For 6 crystals of space group P-4m2 that contain phosphorus, the table gives the minimum direct gap, lattice parameter a and density obtained from SCAN+rVV10 calculations in VASP. Mean atomic masses in the table follow directly from the formulas and are not results of the calculations. Whether every one of these crystals can actually be made is not something these calculations can show. Some of them exist only on paper.

| crystal | minimum direct gap (eV) | a (Å) | mean atomic mass (u) | density (g/cm³) |
|---|---|---|---|---|
| Al5GaP6 | 1.8 | 3.863 | 33 | 2.7 |
| Al3AsP2 | 1.7 | 3.910 | 36 | 2.9 |
| Al3CuP2S2 | 1.5 | 3.792 | 34 | 2.9 |
| Al3CuP2Se2 | 1.2 | 3.876 | 46 | 3.6 |
| Al3CuP2Te2 | 0.8 | 4.020 | 58 | 4.1 |
| In3AsP2 | 0.6 | 4.210 | 80 | 5.1 |

At 4.210 Å, the lattice parameter a of In3AsP2 is the largest in the set. That of Al3CuP2S2, 3.792 Å, is the smallest. Taken over the whole table, a higher mean atomic mass is mostly found together with a larger lattice parameter a. An exception is Al5GaP6 against Al3CuP2S2: Al5GaP6 has the larger lattice parameter a of the two (3.863 Å against 3.792 Å), yet its mean atomic mass of 33 u is lower than that of Al3CuP2S2 (34 u). Down one group of the periodic table, the series Al3CuP2S2 3.792 Å, Al3CuP2Se2 3.876 Å, Al3CuP2Te2 4.020 Å shows a lattice parameter a that increases at each step.